Below are the maximum gap near the Fermi level and maximum atomic spin moment of 20 point defects in crystals that contain gallium, all calculated with HSE06 using VASP 6.6.1. For the structures, I used the result of a relaxation with r2SCAN done before these runs.

```
crystal	crystal structure	defect	max. gap near the Fermi level (eV)	max. spin moment of an atom (μB)
GaIn2Sb3	Imm2	Ga vacancy, cell of 29 atoms	0.21	0.11
GaInAs2	R3m	As-on-In antisite, cell of 28 atoms	0.30	0.00
GaSb	zinc blende	V-doped, cell of 32 atoms	0.90	2.19
GaCuSe2	I-42d	Fe-doped, cell of 32 atoms	1.03	3.80
Ti2GaPt2Sb	I-42d	V-doped, cell of 24 atoms	1.09	1.81
Ga2Ag2TeS3	C2	P-doped, cell of 32 atoms	1.17	0.21
GaN	wurtzite	Au-doped, cell of 36 atoms	1.18	0.54
Al2GaAsP2	I-4m2	10% Pb	1.28	0.11
Ga3In2N5	R3m	N vacancy (site 2 of 5), cell of 29 atoms	1.38	0.08
Ga2CdSe4	I-4	Ge-doped, cell of 35 atoms	1.40	0.14
GaFe2AgTe4	I-42m	Cu-doped, cell of 32 atoms	1.43	3.48
Ga3InCu4O8	P2/m	Cu vacancy (site 1 of 2), cell of 31 atoms	1.48	0.27
Sc3Al4GaN8	Cm	Al vacancy (site 1 of 4), cell of 31 atoms	1.81	0.31
GaInS2	–	In vacancy, sheet, cell of 35 atoms	1.91	0.27
ScGaN2	R-3m	Sc vacancy, cell of 27 atoms	2.00	0.31
ScZnGaO4	R3m	Zn vacancy, cell of 27 atoms	2.59	0.54
SrAlGaS4	P4/nbm	Hg-doped, cell of 28 atoms	3.00	0.13
Al2Ga3N5	I-4m2	10% Zn	3.29	0.12
Al5GaN6	P31m	O-doped, cell of 36 atoms	3.37	0.28
MgZnAl2Ga2O8	Imm2	Mg-on-Ga antisite, cell of 28 atoms	4.96	0.21
```

I see no clear connection between the maximum atomic spin moment and the maximum gap near the Fermi level of these crystals.